We calculated the volume per atom and density of 7 crystals of four elements with PBEsol, using VASP 6.6.1, and collect the results here.

| crystal | volume per atom (Å³) | density (g/cm³) |
|---|---|---|
| Hf2WSiO8 (R3m) | 25.5 | 3.79 |
| CoNi5Si2Ge (Amm2) | 10.9 | 8.14 |
| TiVMnFe (P4mm) | 11.9 | 7.31 |
| Zr3HfTi2N6 (P-3m1) | 10.9 | 8.02 |
| Al3In2As4N (R3m) | 22.2 | 4.66 |
| HfPtTe2S2 (Cm) | 23.6 | 8.13 |
| Hf2Ti3MoN6 (Cm) | 10.1 | 9.29 |

Crystals with a larger volume per atom mostly have a lower density, though the trend is not strict. The trend does not hold for HfPtTe2S2 and TiVMnFe. With 23.6 Å³ against 11.9 Å³, HfPtTe2S2 has the larger volume per atom, and still its density, at 8.13 g/cm³, is higher than that of TiVMnFe, at 7.31 g/cm³. HfPtTe2S2 has the larger volume per atom, yet it is the denser of the two. The reason is that its atoms are heavier on average: 115.5 u against 52.4 u for TiVMnFe. Of all the crystals listed, Hf2WSiO8 has the largest volume per atom (25.5 Å³) and Hf2Ti3MoN6 the smallest (10.1 Å³).

These calculations do not settle whether each crystal can be made. A few of them have so far been described only on paper.